**Minimum direct gap and electron affinity for a set of films that contain phosphorus**

The minimum direct gap and electron affinity given here for 11 films that contain phosphorus are calculated values, obtained with WC in SIESTA 5.4.2. Before the present calculations, all structures had been relaxed using r2SCAN.

```
crystal             crystal structure    film  minimum direct gap (eV)  electron affinity (eV)
In3SbAsP(010)                      Cm   6.6 Å                      0.8                     4.4
Al3AsPN(11-20)                   P3m1   3.7 Å                      1.7                     3.7
Ga5As3P2(100)                    Imm2   5.9 Å                      0.6                     4.8
In5Sb2AsP2(11-20)                 R3m   6.5 Å                      0.6                     4.4
K4HgP2(11-20)                    R-3m  11.2 Å                      0.8                     1.3
ZnIn4P4S(11-20)                   R3m   6.2 Å                      0.7                     4.5
ZnSnAsP(010)                       Cc  12.2 Å                      0.8                     4.4
Al3GaIn2As3P3(010)                 Cm   6.1 Å                      0.6                     4.6
In3As2P(100)                     Imm2   6.4 Å                      1.0                     4.4
In5As4P(11-20)                    R3m   4.3 Å                      1.9                     3.5
In2AsP(11-20)                     R3m   8.5 Å                      1.2                     3.8
```

In most cases, the electron affinity is smaller where the minimum direct gap is larger. The tendency is not followed by In2AsP(11-20) and K4HgP2(11-20). Although the minimum direct gap of In2AsP(11-20) is larger (1.2 eV against 0.8 eV), its electron affinity is larger than that of K4HgP2(11-20) (3.8 eV against 1.3 eV).